For 16 crystals that contain zirconium, we calculated the minimum direct gap and volume per atom with GFN1-xTB, using tblite 0.8.0, and collect the results in the following table. The mean atomic mass in the table is not a result of the calculations. It follows directly from the chemical formula.

\begin{tabular}{lrrr}
\hline
crystal & minimum direct gap (eV) & volume per atom (Å³) & mean atomic mass (u) \\
\hline
ZrSi3C4 (P3m1) & 1.097 & 12.63 & 27.94 \\
ZrS2 (Pa-3) & 0.533 & 20.80 & 51.78 \\
ZrHfTi2S8 (Cmm2) & 0.321 & 20.35 & 51.83 \\
Zr3HfSe8 (I-42m) & 0.532 & 24.23 & 90.33 \\
ZrSi4GeN8 (R3m) & 1.581 & 9.67 & 27.73 \\
ZrS2 (Fd-3m) & 0.804 & 24.65 & 51.78 \\
ZrSi5C6 (R3) & 1.400 & 12.01 & 25.31 \\
ZrSi2N4 (P2\_1/m) & 1.348 & 12.85 & 29.06 \\
Zr3HfS8 (P-42m) & 0.714 & 21.03 & 59.05 \\
ZrS2 (P4\_2/nmc) & 0.728 & 20.96 & 51.78 \\
Zr2HfTiS8 (C222) & 0.606 & 23.17 & 55.44 \\
ZrS2 (P2\_1/c) & 0.756 & 21.09 & 51.78 \\
Zr3HfSe8 (P1) & 0.567 & 23.71 & 90.33 \\
ZrSe2 (P4\_2/nmc) & 0.541 & 23.83 & 83.06 \\
ZrSi4C5 (Imm2) & 1.174 & 12.16 & 26.36 \\
Zr3HfS8 (P1) & 0.804 & 21.18 & 59.05 \\
\hline
\end{tabular}

- Looking down the table, one sees that the minimum direct gap mostly runs opposite to the mean atomic mass: crystals with a higher mean atomic mass usually have a smaller minimum direct gap.
- The trend does not hold for Zr3HfS8 (P1) and ZrS2 (Pa-3). Although Zr3HfS8 (P1) has the higher mean atomic mass of the two (59.05 u against 51.78 u), its minimum direct gap is larger than that of ZrS2 (Pa-3) (0.804 eV against 0.533 eV).
- The largest minimum direct gap in the table belongs to ZrSi4GeN8, with 1.581 eV, and the smallest minimum direct gap to ZrHfTi2S8, with 0.321 eV.
- The 5 crystals that contain silicon have a mean minimum direct gap of 1.320 eV, compared with 0.628 eV for the remaining crystals.